r2SCAN calculations in the unnamed code supply the volume per atom and Drude plasma energy for the 11 crystals that contain titanium of this table.

```
crystal	volume per atom (Å³)	Drude plasma energy (eV)
HfTiNbN3 (I4mm)	10.77	7.10
Ti2AlRu3 (P4/mmm)	14.04	4.96
Ti3Ni2Mo (P4/mmm)	14.17	4.39
Ti2CuRu (P4mm)	14.39	3.99
Ti3AlCu2 (P4/mmm)	14.72	4.28
Ti2AlMo (Heusler)	15.88	3.55
TiW (Cmmm)	16.00	6.84
Ti3Ga (Cu3Au type)	16.08	3.47
TiAl (I4_1/amd)	16.22	2.88
TiAl2Ag (P-6m2)	16.29	3.85
Ti2InW (P4/mmm)	17.41	3.75
```

Of the crystals listed, Ti2InW has the largest volume per atom, at 17.41 Å³, and HfTiNbN3 the smallest, at 10.77 Å³. In most cases, a crystal with a larger volume per atom has a lower Drude plasma energy. TiW runs against this: its volume per atom is larger than that of Ti2CuRu (16.00 Å³ against 14.39 Å³), yet its Drude plasma energy is higher (6.84 eV against 3.99 eV). A near match in volume per atom (16.00 Å³ for TiW, 16.08 Å³ for Ti3Ga) comes with a clear gap in Drude plasma energy (6.84 eV against 3.47 eV).